Below are 8 crystals that contain selenium with their volume per atom and density of states near the Fermi level. All values are calculated: r2SCAN+rVV10, run in VASP.

```
crystal           volume per atom (Å³)  DOS within 0.2 eV of the Fermi level (states/eV per atom)
NiSe (P4/nmm)                     17.6                                                       1.28
PdMoSe4 (P2/m)                    21.1                                                       0.61
RuSe4 (C2/m)                      21.2                                                       0.27
TiSe2 (rutile)                    22.5                                                       0.14
WSnSe4 (P3m1)                     23.8                                                       0.25
ZrWTeSe3 (P3m1)                   24.1                                                       0.36
SnSe2 (P6_3/mmc)                  25.0                                                       0.37
ReSnTe2Se2 (Pm)                   25.8                                                       0.44
```

Sorting by density of states near the Fermi level gives no clear order in the volume per atom. The density of states near the Fermi level is highest for NiSe, with 1.28 states/eV per atom, and lowest for TiSe2, with 0.14 states/eV per atom.